Data set: formation energy, density and shear modulus of crystals of space group P6_3/mmc

This table lists the formation energy, density and shear modulus of 7 crystals of space group P6_3/mmc. We calculate all values with PET-MAD-S 1.6 in UPET.

| crystal | formation energy (eV/atom) | density (g/cm³) | shear modulus (GPa) |
|---|---|---|---|
| Ti3AlB2 | -0.3752 | 3.9 | 70 |
| Zr2RuC | -0.6036 | 7.8 | 88 |
| CdSe | -0.6821 | 5.8 | 16 |
| HfC | -0.8752 | 10.6 | 107 |
| AlInS3 | -0.9407 | 3.8 | 32 |
| Nb2BP | -0.9688 | 6.7 | 132 |
| YP | -1.6461 | 3.5 | 22 |

A higher shear modulus generally goes with a higher density in this table. Compare AlInS3 with CdSe: AlInS3 has a higher shear modulus (32 GPa against 16 GPa), and still its density is lower (3.8 g/cm³ against 5.8 g/cm³).